# Table of formation energy and density for crystals that contain iridium

The following table holds calculated formation energy and density for 20 crystals that contain iridium. We run all calculations with LDA in the unnamed code. Calculations of this kind do not show whether all of these crystals can be made, and some of them exist only on paper.

```json
[
  {"crystal": "Sr3CdIrO6", "structure": "R-3c", "formation energy (eV/atom)": -2.326, "density (g/cm³)": 7.45},
  {"crystal": "VIrRu2O8", "structure": "Pm", "formation energy (eV/atom)": -1.645, "density (g/cm³)": 7.97},
  {"crystal": "YIr2Si2", "structure": "I4/mmm", "formation energy (eV/atom)": -1.138, "density (g/cm³)": 11.10},
  {"crystal": "Hf2Ir", "structure": "I4/mcm", "formation energy (eV/atom)": -0.680, "density (g/cm³)": 16.14},
  {"crystal": "Al2Ir", "structure": "P4/mmm", "formation energy (eV/atom)": -0.660, "density (g/cm³)": 8.26},
  {"crystal": "PdIrSiGe", "structure": "Pm", "formation energy (eV/atom)": -0.585, "density (g/cm³)": 11.31},
  {"crystal": "PdIrSi", "structure": "P-62m", "formation energy (eV/atom)": -0.570, "density (g/cm³)": 13.21},
  {"crystal": "CoPdIr2Si8", "structure": "Cmmm", "formation energy (eV/atom)": -0.520, "density (g/cm³)": 7.46},
  {"crystal": "PdIr3Si8", "structure": "Cmmm", "formation energy (eV/atom)": -0.520, "density (g/cm³)": 8.32},
  {"crystal": "Al2CuIr", "structure": "Cmmm", "formation energy (eV/atom)": -0.438, "density (g/cm³)": 8.33},
  {"crystal": "Mn6NiIrN2", "structure": "P4/mmm", "formation energy (eV/atom)": -0.336, "density (g/cm³)": 10.35},
  {"crystal": "Nb2PtIrMo4", "structure": "Pm", "formation energy (eV/atom)": -0.225, "density (g/cm³)": 12.88},
  {"crystal": "Nb2PtIrW2Mo2", "structure": "P1", "formation energy (eV/atom)": -0.190, "density (g/cm³)": 15.17},
  {"crystal": "Nb2PtIrW4", "structure": "Pm", "formation energy (eV/atom)": -0.149, "density (g/cm³)": 17.43},
  {"crystal": "Ir7Si2Ge2", "structure": "P3m1", "formation energy (eV/atom)": -0.126, "density (g/cm³)": 15.90},
  {"crystal": "FeIr", "structure": "R-3m", "formation energy (eV/atom)": -0.053, "density (g/cm³)": 16.64},
  {"crystal": "Ir5Ru", "structure": "C2/m", "formation energy (eV/atom)": -0.021, "density (g/cm³)": 21.45},
  {"crystal": "CoIr", "structure": "R-3m", "formation energy (eV/atom)": 0.038, "density (g/cm³)": 17.19},
  {"crystal": "CoIr3C", "structure": "P4/mmm", "formation energy (eV/atom)": 0.512, "density (g/cm³)": 17.93},
  {"crystal": "Ir4C", "structure": "Pm-3m", "formation energy (eV/atom)": 0.689, "density (g/cm³)": 20.20}
]
```

Of all crystals in the table, Ir5Ru has the highest density (21.45 g/cm³) and Sr3CdIrO6 the lowest (7.45 g/cm³). As a rule, where the formation energy is higher, the density is higher too. One departure is seen for Mn6NiIrN2, whose formation energy of −0.336 eV/atom is higher than the −0.680 eV/atom of Hf2Ir, while its density of 10.35 g/cm³ is lower than the 16.14 g/cm³ of Hf2Ir.